## Elastic constant C11, longitudinal speed of sound, transverse speed of sound and elastic constant C44 for crystals of space group P4/mmm that contain ruthenium

The calculations covered 9 crystals of space group P4/mmm that contain ruthenium. They were done in MACE 0.3.16 with MACE-MPA-0. The table records the elastic constant C11, longitudinal speed of sound, transverse speed of sound and elastic constant C44 for each.

```
crystal     C11 (GPa)  longitudinal speed of sound (km/s)  transverse speed of sound (km/s)  C44 (GPa)
Co2PtRuSi8      217.1                               5.835                             2.362         60
Ti2RuMo         310.7                               5.545                             2.666         38
Co2PdRuSi8      210.2                               6.402                             2.753         70
AgRu3           369.5                               5.066                             2.765         83
Ba2SrRu3O9      223.5                               5.955                             2.955         70
Co2NiRuSi8      243.7                               6.807                             2.976         81
NbCo2Ru         337.7                               6.045                             3.037        132
Ru2SiGe         489.1                               6.611                             3.206         75
NiRu            379.5                               6.152                             3.243        160
```

Transverse speed of sound and elastic constant C44 tended to rise together. A higher transverse speed of sound usually came with a higher elastic constant C44. Compare Ru2SiGe with AgRu3. The transverse speed of sound of Ru2SiGe was 3.206 km/s, that of AgRu3 was 2.765 km/s. The elastic constant C44 came to 75 GPa and 83 GPa. So the elastic constant C44 of Ru2SiGe was lower, against the tendency. The transverse speed of sound ranged from 2.362 km/s for Co2PtRuSi8 to 3.243 km/s for NiRu.